The table below lists gap between filled and empty levels and maximum shift of a host atom for 8 point defects in crystals that contain oxygen, all calculated with PBEsol in VASP.

```
crystal    crystal structure                                             defect  gap between filled and empty levels (eV)  max. shift of a host atom (Å)
Mg2Zn3O5                  Cm  Mg-on-Zn antisite (site 1 of 3), cell of 30 atoms                                      1.67                            0.0
GeSnO4                Pmn2_1         O vacancy (next to 3 Sn), cell of 23 atoms                                      0.75                            0.1
ZnCdSn2O6                 R3                Sn-on-Cd antisite, cell of 40 atoms                                      0.52                            0.1
Si3GeO8                   C2                   F interstitial, cell of 25 atoms                                      0.20                            0.6
AlGaIn2O6                 R3                       Ga vacancy, cell of 39 atoms                                      0.00                            0.3
ScInO3                   R32                       Sc vacancy, cell of 39 atoms                                      0.00                            0.3
Al2SiO5                 Cmcm                       Al vacancy, cell of 47 atoms                                      0.00                            0.2
In2O3                   Ia-3                   H interstitial, cell of 41 atoms                                      0.00                            0.4
```

In most cases, a crystal whose maximum shift of a host atom is larger has a smaller gap between filled and empty levels. The F interstitial in Si3GeO8 runs against this tendency: its maximum shift of a host atom of 0.6 Å is larger than that of the Ga vacancy in AlGaIn2O6 (0.3 Å), yet its gap between filled and empty levels, 0.20 eV, is larger than the 0.00 eV of the Ga vacancy in AlGaIn2O6. Between the Mg-on-Zn antisite in Mg2Zn3O5, at 0.0 Å, and the F interstitial in Si3GeO8, at 0.6 Å, lie all other maximum shifts of a host atom of the table.